The substitution energy, distance to the site's neighbours and change in volume per atom of 10 bismuth-doped crystals were calculated with MACE-MPA-0 by means of MACE. The values are reported in the table below.

```
crystal  crystal structure                                                             defect  substitution energy (eV)  mean distance to neighbours (Å)  change in volume (%)
Th2SbN2             I4/mmm  Bi-doped, −2% biaxial strain in the (001) plane, cell of 25 atoms                       0.2                             3.88                   0.7
PdPtS2                Pmm2                                         Bi-doped, cell of 32 atoms                       0.9                             2.73                   3.2
Si5Sn                 P2/m                                         Bi-doped, cell of 24 atoms                       0.7                             2.72                   0.3
Au5Sn                  R32                                         Bi-doped, cell of 24 atoms                       0.4                             3.07                   1.4
SnP                  P-3m1                                         Bi-doped, cell of 36 atoms                       0.5                             2.75                   0.9
YAl2Ru3             P6/mmm                                         Bi-doped, cell of 36 atoms                       2.1                             2.65                   2.0
PdPtSi2             Pmc2_1                                         Bi-doped, cell of 32 atoms                       1.7                             2.80                   3.3
SiSn                   R3m                                         Bi-doped, cell of 32 atoms                       0.4                             2.89                   0.6
ZnSnO3                 R-3                                         Bi-doped, cell of 40 atoms                       2.3                             2.29                   1.8
CoSi                 P2_13                                         Bi-doped, cell of 32 atoms                       4.3                             2.68                   4.0
```

The substitution energy ranges from 0.2 eV for Bi-doped Th2SbN2 to 4.3 eV for Bi-doped CoSi. Crystals with a higher substitution energy tend to have a smaller distance to the site's neighbours. Comparison of Bi-doped PdPtSi2 with Bi-doped Si5Sn shows a departure from this pattern. The substitution energy of Bi-doped PdPtSi2 is higher (1.7 eV compared with 0.7 eV), whereas its distance to the site's neighbours is larger (2.80 Å compared with 2.72 Å).

In each case the defect is neutral, and the energy is calculated for atoms exchanged with the pure elements.